All values in this table were calculated with PBEsol, using Quantum ESPRESSO. It covers the density, mean nearest-neighbour distance and density of states near the Fermi level of 14 crystals of two elements.

| crystal | structure | density (g/cm³) | mean nearest-neighbour distance (Å) | DOS within 0.2 eV of the Fermi level (states/eV per atom) |
|---|---|---|---|---|
| AlCu2 | I4/mmm | 6.997 | 2.515 | 0.2 |
| InAg3 | Fm-3m | 10.332 | 2.839 | 0.3 |
| AlCu | CsCl type | 5.841 | 2.557 | 0.3 |
| PtSi | CsCl type | 13.163 | 2.635 | 0.3 |
| Al5Ni2 | I4/mmm | 4.373 | 2.568 | 0.3 |
| NiCu3 | I4/mmm | 9.427 | 2.487 | 0.5 |
| NbC | zinc blende | 6.293 | 2.079 | 0.5 |
| NiCu3 | Pmm2 | 9.396 | 2.473 | 0.6 |
| CoGe2 | I4/mmm | 8.225 | 2.532 | 0.6 |
| ScNi2 | cubic Laves | 6.828 | 2.546 | 0.7 |
| CuS | P6_3mc | 4.748 | 2.211 | 0.8 |
| TiW2 | I4/mmm | 14.763 | 2.698 | 0.9 |
| Nb3Sn | Cu3Au type | 9.083 | 2.951 | 1.0 |
| Li2La | cubic Laves | 3.329 | 3.170 | 1.4 |

The mean nearest-neighbour distance was largest for Li2La (3.170 Å) and smallest for NbC (2.079 Å). The density of states near the Fermi level did not follow the mean nearest-neighbour distance in any evident way.